Each of the 13 crystals that contain indium in the table was calculated with PET-OMat-S+D3(BJ) in UPET 0.3.1, and the table gives the resulting volume per atom, Poisson's ratio and Young's modulus.

```
crystal       structure  volume per atom (Å³)  Poisson's ratio  Young's modulus (GPa)
ScAl2GaIn2N6         Cm                 12.86           0.3016                  185.4
In3AsP2            Pmm2                 26.54           0.2971                   73.9
AlInBiP             R3m                 28.66           0.2851                   65.3
Al2In5As6P         Imm2                 26.35           0.2904                   75.4
GaInSeS           P-6m2                 25.27           0.2692                   41.1
AlIn3SbAsP2          Pm                 26.99           0.3028                   67.2
AlIn4As5          I-4m2                 27.29           0.2923                   70.7
AlGaIn2Te4         P3m1                 32.43           0.2627                   38.0
InS                C2/m                 22.44           0.3085                   42.8
Ga2In2Se3S           Cm                 26.08           0.2604                   42.3
AlInAg2Cl8          P-1                 23.86           0.3124                   22.1
GaInS3               Cc                 23.64           0.2475                   47.0
InBi2SbTe6           Cm                 32.35           0.3080                   40.8
```

In this table, Poisson's ratio and volume per atom show no clear relation to each other. Among these crystals, AlInAg2Cl8 has the highest Poisson's ratio, 0.3124, and GaInS3 has the lowest, 0.2475.